Below are 10 films with (11-20) faces with their density of states near the Fermi level, net spin moment per atom and surface energy, calculated with PBEsol using VASP.

```
crystal         crystal structure   film  DOS within 0.2 eV of the Fermi level (states/eV per atom)  net moment per atom (μB)  surface energy (J/m²)
CrFeTe2(11-20)              P-3m1  4.0 Å                                                      1.318                      1.23                  0.607
CoNiRu(11-20)                P3m1  5.1 Å                                                      1.690                      0.71                  2.823
Ni(11-20)                     hcp  6.1 Å                                                      1.779                      0.70                  2.627
CoW(11-20)                WC type  5.4 Å                                                      1.115                      0.27                  2.974
NiPt(11-20)               WC type  5.4 Å                                                      1.845                      0.55                  2.318
GdZnSi(11-20)               P-6m2  6.1 Å                                                      0.678                      2.42                  1.574
MnCoSn(11-20)            P6_3/mmc  4.3 Å                                                      0.875                      1.45                  1.341
FeNiCu(11-20)                P3m1  6.2 Å                                                      0.869                      1.11                  2.377
ZnCo(11-20)               WC type  3.8 Å                                                      1.170                      0.71                  1.860
NiPd(11-20)               WC type  5.3 Å                                                      1.706                      0.55                  1.994
```

Where the net spin moment per atom is larger, the surface energy is usually lower. CoNiRu(11-20) and NiPt(11-20) go against this. CoNiRu(11-20) has the larger net spin moment per atom (0.71 μB against 0.55 μB), yet its surface energy is higher (2.823 J/m² against 2.318 J/m²). The net spin moment per atom is largest for GdZnSi(11-20) (2.42 μB) and smallest for CoW(11-20) (0.27 μB).